# Crystals that contain barium: calculated shear modulus, transverse speed of sound and Poisson's ratio

For 9 crystals that contain barium, the table reports shear modulus, transverse speed of sound and Poisson's ratio. All entries come from SevenNet-l3i5 calculations run in SevenNet. Some of these crystals exist only on paper. Calculations of this kind cannot show whether all of them can be made.

\begin{tabular}{lrrr}
\hline
crystal & shear modulus (GPa) & transverse speed of sound (km/s) & Poisson's ratio \\
\hline
BaNa2CdSb2 (Pmc2\_1) & 7 & 1.2 & 0.36 \\
Ba3Na3Bi2P (P-6) & 14 & 1.7 & 0.29 \\
BaCaH4 (Pmn2\_1) & 14 & 2.0 & 0.31 \\
BaHF (half-Heusler) & 22 & 2.3 & 0.26 \\
BaSr2O3 (P-3m1) & 46 & 3.0 & 0.25 \\
Ba2VInO6 (Fm-3m) & 69 & 3.3 & 0.28 \\
BaSrHf2O6 (Pmc2\_1) & 94 & 3.5 & 0.24 \\
Ba3ZrSn2O9 (P4/mmm) & 90 & 3.7 & 0.24 \\
BaSrTiNbO6 (F-43m) & 80 & 3.7 & 0.28 \\
\hline
\end{tabular}

Across the table, transverse speed of sound mostly increases along with shear modulus, so a higher shear modulus tends to mean a higher transverse speed of sound. For BaSrHf2O6 (shear modulus 94 GPa, transverse speed of sound 3.5 km/s) and BaSrTiNbO6 (shear modulus 80 GPa, transverse speed of sound 3.7 km/s), the tendency fails: the higher shear modulus belongs to BaSrHf2O6, yet its transverse speed of sound is lower. The 5 crystals that contain oxygen have a mean shear modulus of 76 GPa, the others one of 14 GPa.